**Films with (11-20) faces that contain gallium: calculated work function and density of states near the Fermi level**

We calculated work function and density of states near the Fermi level for 9 films with (11-20) faces that contain gallium. The method was PBE, and the program was SIESTA.

```
crystal           crystal structure    film  work function (eV)  DOS within 0.2 eV of the Fermi level (states/eV per atom)
CaGa2GeTe(11-20)             P6_3mc   6.4 Å                 3.7                                                       0.36
CaAl2GaAs(11-20)               P3m1   6.3 Å                 3.7                                                       0.42
LiYGa4(11-20)                 P-6m2   4.4 Å                 3.8                                                       0.68
GaSe(11-20)               NiAs type  13.4 Å                 4.8                                                       0.21
GaBAs2(11-20)                  P3m1   5.6 Å                 4.7                                                       0.18
LaGa2(11-20)                 P6/mmm  10.7 Å                 3.6                                                       0.89
SrAl2GaSi(11-20)              P-3m1   8.4 Å                 3.4                                                       0.38
BaGaCu2(11-20)                 R-3m   6.5 Å                 2.7                                                       0.72
CaGa2(11-20)                 P6/mmm   4.3 Å                 3.1                                                       0.78
```

The work function ranges from 2.7 eV for BaGaCu2(11-20) to 4.8 eV for GaSe(11-20). Where the work function is larger, the density of states near the Fermi level is usually lower.

LiYGa4(11-20) and SrAl2GaSi(11-20) go against the tendency. The work function is larger for LiYGa4(11-20), at 3.8 eV against 3.4 eV. Its density of states near the Fermi level is still higher, at 0.68 states/eV per atom against 0.38 states/eV per atom. LaGa2(11-20) likewise runs against the tendency when compared with BaGaCu2(11-20). The work function of LaGa2(11-20) is 3.6 eV, which is larger than the 2.7 eV of BaGaCu2(11-20). Its density of states near the Fermi level, however, is 0.89 states/eV per atom and thus higher than 0.72 states/eV per atom.